## Substitution energy and distance to the site's neighbours for a set of chlorine-doped crystals

This table covers 14 chlorine-doped crystals. For each, it gives the substitution energy and distance to the site's neighbours, calculated with PBE+D3(BJ) in VASP.

```
crystal,crystal structure,defect,substitution energy (eV),mean distance to neighbours (Å)
HfWTe2S2,P-6m2,"Cl-doped, cell of 24 atoms",-1.8,3.308
PtSnSe2S2,P3m1,"Cl-doped, cell of 24 atoms",-0.2,2.769
ZrHfSeS3,Pm,"Cl-doped, cell of 24 atoms",-0.3,2.689
ZrSeS,P-6m2,"Cl-doped, cell of 24 atoms",-1.1,2.679
Pt2TeS3,P3m1,"Cl-doped, cell of 24 atoms",0.2,2.614
TaSe2,P6_3/mmc,"Cl-doped, cell of 24 atoms",-0.9,2.593
Pt3Se5S,P3m1,"Cl-doped, cell of 36 atoms",0.5,2.589
NbWTe2Se2,P3m1,"Cl-doped, cell of 24 atoms",-0.9,2.584
PtSeS,P-3m1,"Cl-doped, cell of 24 atoms",0.6,2.561
W4TeS7,P3m1,"Cl-doped, cell of 36 atoms",1.7,2.541
MoS2,P6_3/mmc,"Cl-doped, +3.6% biaxial strain in the (0001) plane, cell of 24 atoms",1.1,2.528
WSe2,P6_3/mmc,"Cl-doped, cell of 24 atoms",1.0,2.504
W3MoSe5S3,P3m1,"Cl-doped, cell of 36 atoms",1.1,2.483
W3MoSe4S4,P-6m2,"Cl-doped, cell of 36 atoms",0.7,2.480
```

A trend links the two properties. When the distance to the site's neighbours is larger, the substitution energy is usually lower. Cl-doped W4TeS7 and Cl-doped W3MoSe4S4 go against this trend. The distance to the site's neighbours of Cl-doped W4TeS7 is larger (2.541 Å against 2.480 Å). Yet its substitution energy is higher: 1.7 eV against 0.7 eV. The distance to the site's neighbours is largest for Cl-doped HfWTe2S2, at 3.308 Å, and smallest for Cl-doped W3MoSe4S4, at 2.480 Å.

Neutral defects are assumed throughout. Energies refer to the pure elements as the source and sink of atoms.